Here are 9 films that contain oxygen with their minimum direct gap, ionisation energy and surface energy. Every value comes from a PBEsol calculation run in the unnamed code.

| crystal | crystal structure | film | minimum direct gap (eV) | ionisation energy (eV) | surface energy (J/m²) |
|---|---|---|---|---|---|
| SiO2(110) | C222_1 | 4.3 Å | 5.531 | 8.363 | 0.6 |
| KClO3(11-20) | R3m | 17.1 Å | 5.115 | 6.388 | 0.1 |
| Lu4S5O(100) | C2 | 9.8 Å | 2.647 | 5.626 | 0.7 |
| NaHO(010) | P2_1/m | 15.2 Å | 2.458 | 3.722 | 0.4 |
| MgZnO2(010) | Pmc2_1 | 11.2 Å | 1.735 | 5.175 | 1.3 |
| Al2Ga2GeO8(001) | C2/m | 15.2 Å | 1.478 | 6.760 | 1.5 |
| WO3(100) | P4/ncc | 13.1 Å | 1.117 | 8.602 | 0.9 |
| ZnO(10-10) | wurtzite | 8.4 Å | 1.005 | 5.823 | 1.0 |
| Ca2PtO4(100) | Pbam | 11.4 Å | 0.611 | 4.164 | 1.9 |

WO3(100) has the highest ionisation energy in the table, at 8.602 eV, and NaHO(010) the lowest, at 3.722 eV. Whatever the minimum direct gap, the ionisation energy seems to go its own way in this table.